This table gives calculated maximum zone-centre phonon frequency without LO shift, Poisson's ratio, Debye temperature and density for 13 crystals that contain tungsten. The method is PBEsol, and the calculations were done in the unnamed plane-wave code.

```
crystal,"max. phonon at Γ, no LO shift (cm⁻¹)",Poisson's ratio,elastic Debye temperature (K),density (g/cm³)
RuW2MoC4 (Pmm2),741.24,0.23,683.40,12.63
Ta2WCN2 (P3m1),720.68,0.22,614.69,15.36
ZrAl2W3C2 (P3m1),678.54,0.25,460.70,10.79
HfTaWC3 (Imm2),665.84,0.23,570.81,14.55
WMo3N4 (P6_3mc),658.21,0.25,698.68,11.12
NbWO4 (I-4m2),616.23,0.28,539.63,8.50
ZrWSi (P3m1),427.23,0.39,252.49,9.47
NbWSi2 (Immm),404.03,0.33,393.92,9.33
Al5RhW2 (P4/mmm),371.91,0.31,405.44,8.52
WSiGe (P3_212),359.40,0.24,466.90,11.17
Nb4W5 (P-3m1),245.40,0.33,344.61,14.53
TaNb2W (Heusler),221.26,0.38,273.95,13.48
TaW7 (Cmmm),219.57,0.30,361.27,19.18
```

- As a rule here, the Debye temperature is lower in crystals whose Poisson's ratio is higher.
- Compare WMo3N4 with HfTaWC3. With 0.25 against 0.23, WMo3N4 has the higher Poisson's ratio. Its Debye temperature, however, is higher, at 698.68 K against 570.81 K.
- WMo3N4 has the highest Debye temperature in the table, 698.68 K. The lowest Debye temperature belongs to ZrWSi, at 252.49 K.
- Splitting the table helps here. The 4 crystals that contain carbon have a mean Debye temperature of 582.40 K, the others one of 415.21 K.